The following table covers 9 crystals that contain oxygen. It shows their calculated effective hole mass and effective electron mass, obtained with LDA in FLEUR. The crystal structures were relaxed beforehand with PBE+D3(BJ), a different method from the one used for these values. The mean atomic mass follows from the formula alone. No calculation of the crystal is needed for it.

| crystal | hole mass (mₑ) | mean atomic mass (u) | electron mass (mₑ) |
|---|---|---|---|
| ZnSnO2 (P2_1/m) | 1.30 | 54 | 0.396 |
| YAlO3 (P3m1) | 1.30 | 33 | 0.385 |
| SrO (P4/nmm) | 1.45 | 52 | 0.363 |
| BaO (P4/nmm) | 1.55 | 77 | 0.411 |
| MgSn2PbO4 (I4mm) | 1.63 | 67 | 0.369 |
| PbO (P4/nmm) | 2.00 | 112 | 0.307 |
| PtO2 (CdI2 type) | 2.51 | 76 | 0.889 |
| SnO2 (CdI2 type) | 2.90 | 50 | 0.267 |
| NiO2 (R-3m) | 3.68 | 30 | 1.014 |

The effective hole mass does not follow the effective electron mass in any obvious way. Neither one rises or falls with the other across the table.